For 9 point defects in crystals that contain aluminium, we calculate the maximum atomic spin moment and defect formation energy with PBE, running the calculations in VASP 6.6.1, and collect the results in the table below.

```
crystal	crystal structure	defect	max. spin moment of an atom (μB)	defect formation energy (eV)
AlGa3Sb2As2	R3m	As-on-Ga antisite (next to 3 As and 1 Sb), cell of 32 atoms	0.0	1.4
AlN	wurtzite	Al interstitial, cell of 49 atoms	0.0	9.4
Al4As3P	Pmm2	P vacancy, cell of 31 atoms	0.1	4.3
AlSb	Cmc2_1	Sb vacancy, +1.2% biaxial strain in the (11-20) plane, cell of 31 atoms	0.1	3.2
Al5Co4Ni	P4/m	Co vacancy, cell of 29 atoms	0.1	0.9
Al5GaAs4P2	Cm	As interstitial, cell of 37 atoms	0.2	3.4
ZnAl6SiN8	Pm	Zn-on-N antisite (site 5 of 6), cell of 32 atoms	0.2	9.5
Al5GaN6	R3	H interstitial, cell of 49 atoms	0.3	3.2
AlGa3In4N8	P-4	N interstitial, cell of 33 atoms	0.4	3.7
```

This set of crystals reveals no clear connection between the defect formation energy and the maximum atomic spin moment. Between the Co vacancy in Al5Co4Ni, at 0.9 eV, and the Zn-on-N antisite in ZnAl6SiN8, at 9.5 eV, lie the defect formation energies of all the other crystals. Among the crystals, 4 contain nitrogen. Their mean defect formation energy is 6.5 eV, against 2.6 eV for all the others.

All defects here carry no charge, and their energies assume that atoms are exchanged with the pure elements.